### Worked example: bulk modulus, heat capacity at 300 K and minimum optical phonon frequency for crystals of space group R-3m

This exercise uses calculated data for 9 crystals of space group R-3m. The table gives bulk modulus, heat capacity at 300 K and minimum optical phonon frequency, obtained with PBEsol in VASP.

```
crystal  bulk modulus (GPa)  isobaric heat capacity at 300 K (J/(K·mol of atoms))  min. optical phonon at Γ (cm⁻¹)
CoPtO2                  270                                                 17.88                            161.1
CoCuO2                  206                                                 18.10                            140.4
LiCoO2                  161                                                 18.21                            247.1
TaNbC2                  332                                                 18.73                            105.9
RbScS2                   52                                                 23.60                             87.9
RbScSe2                  43                                                 24.47                             76.6
Ba2BrN                   43                                                 24.61                             62.0
NiRu                    285                                                 24.69                            140.9
AgBiTe2                  59                                                 25.71                             61.7
```

Compare any two crystals in the table. In most cases, the one with the higher minimum optical phonon frequency has the lower heat capacity at 300 K. An exception to the trend: NiRu has a higher minimum optical phonon frequency than RbScS2 (140.9 cm⁻¹ against 87.9 cm⁻¹), but a higher heat capacity at 300 K (24.69 J/(K·mol of atoms) against 23.60 J/(K·mol of atoms)). Two crystals can match in the minimum optical phonon frequency and still differ in the heat capacity at 300 K. For CoCuO2 and NiRu the minimum optical phonon frequencies are 140.4 cm⁻¹ and 140.9 cm⁻¹. The heat capacities at 300 K are 18.10 J/(K·mol of atoms) and 24.69 J/(K·mol of atoms).